Maximum shift of a host atom and defect formation energy of point defects in crystals that contain gallium

Values of maximum shift of a host atom and defect formation energy for 11 point defects in crystals that contain gallium. They were calculated in VASP with PBEsol.

| crystal | crystal structure | defect | max. shift of a host atom (Å) | defect formation energy (eV) |
|---|---|---|---|---|
| AlGaIn2As4 | R3m | Ga-on-Al antisite, cell of 32 atoms | 0.01 | 0.3 |
| AlGaMo6 | Pm-3 | Mo-on-Al antisite, cell of 32 atoms | 0.02 | 1.9 |
| Al2GaN3 | P3m1 | N vacancy (next to 4 Al), cell of 23 atoms | 0.06 | 5.6 |
| GaIn2As3 | P3m1 | Ga-on-In antisite (site 2 of 2), cell of 24 atoms | 0.14 | -0.2 |
| Al2Ga3InP6 | P-4m2 | Al-on-P antisite (site 1 of 3), cell of 24 atoms | 0.16 | 3.5 |
| GaInCu2O4 | P-3m1 | O interstitial, cell of 33 atoms | 0.27 | -0.3 |
| GaAlSb2 | P3m1 | Sb-on-Ga antisite (site 2 of 3), cell of 36 atoms | 0.28 | 1.5 |
| Al2Ga2Sb3P | P-4m2 | Sb vacancy (next to 2 Al and 2 Ga), cell of 31 atoms | 0.53 | 3.0 |
| GaInSbP | Pmm2 | Ga vacancy, cell of 31 atoms | 0.57 | 2.1 |
| Ga3InB2P6 | P3m1 | P vacancy (site 5 of 6), cell of 35 atoms | 0.61 | 2.8 |
| Ga8Sb2As3P3 | Pm | P vacancy (site 3 of 3), cell of 31 atoms | 0.63 | 2.8 |

The defect formation energy of the N vacancy in Al2GaN3 is 5.6 eV, the highest here. The defect formation energy of the O interstitial in GaInCu2O4 is -0.3 eV, the lowest here. In this table, maximum shift of a host atom and defect formation energy show no clear relation. The mean defect formation energy is 1.4 eV over the 6 crystals that contain indium. Over the others it is 3.0 eV. All defects are neutral. Energies refer to exchange of atoms with the pure elements.